**Computed values for crystals of space group C2/m that contain fluorine: formation energy and lattice parameter c**

For 10 crystals of space group C2/m that contain fluorine I ran PBE calculations in the unnamed code. The table shows the resulting formation energy and lattice parameter c.

| crystal | formation energy (eV/atom) | c (Å) |
|---|---|---|
| K2AgF4 | −2.04 | 6.690 |
| Na2FeCoF6 | −2.18 | 7.547 |
| K2CuF4 | −2.21 | 6.470 |
| Na2CrFeF6 | −2.30 | 7.498 |
| Na2MnFeF6 | −2.36 | 7.606 |
| MnGa2FeF10 | −2.37 | 10.070 |
| K2MgFeF6 | −2.73 | 7.767 |
| K2MgSnF6 | −2.78 | 8.187 |
| K2MgMnF6 | −2.86 | 7.893 |
| MnAl2FeF10 | −2.91 | 9.888 |

I see a tendency for a larger lattice parameter c to come with a lower formation energy, with a few entries that don't follow it. One case that doesn't fit is MnGa2FeF10 compared with K2MgMnF6. The lattice parameter c of MnGa2FeF10 is 10.070 Å and that of K2MgMnF6 is 7.893 Å, but the formation energy of MnGa2FeF10 (−2.37 eV/atom) is higher than the −2.86 eV/atom of K2MgMnF6. The mean formation energy is −2.79 eV/atom among the 3 crystals that contain magnesium, against −2.34 eV/atom among those that don't.